**Elemental crystals compared by density of states near the Fermi level, degree of spin polarisation near the Fermi level and Fermi velocity**

We calculated the density of states near the Fermi level, degree of spin polarisation near the Fermi level and Fermi velocity of 6 elemental crystals with r2SCAN, using GPAW, and list them in the table. The crystal structures had been relaxed beforehand with a different method, PBE.

```
crystal  structure  DOS within 0.2 eV of the Fermi level (states/eV per atom)  degree of spin polarisation (%)  mean Fermi velocity (×10⁵ m/s)
Fe             fcc                                                        0.7                               65                           4.414
Co             fcc                                                        0.7                               61                           5.389
Mn             bcc                                                        1.9                               79                           2.402
Co             bcc                                                        1.0                               72                           4.941
Ni             fcc                                                        1.3                               77                           3.485
Fe             bcc                                                        0.7                               65                           4.583
```

Crystals with a higher degree of spin polarisation near the Fermi level tend to have a higher density of states near the Fermi level as well.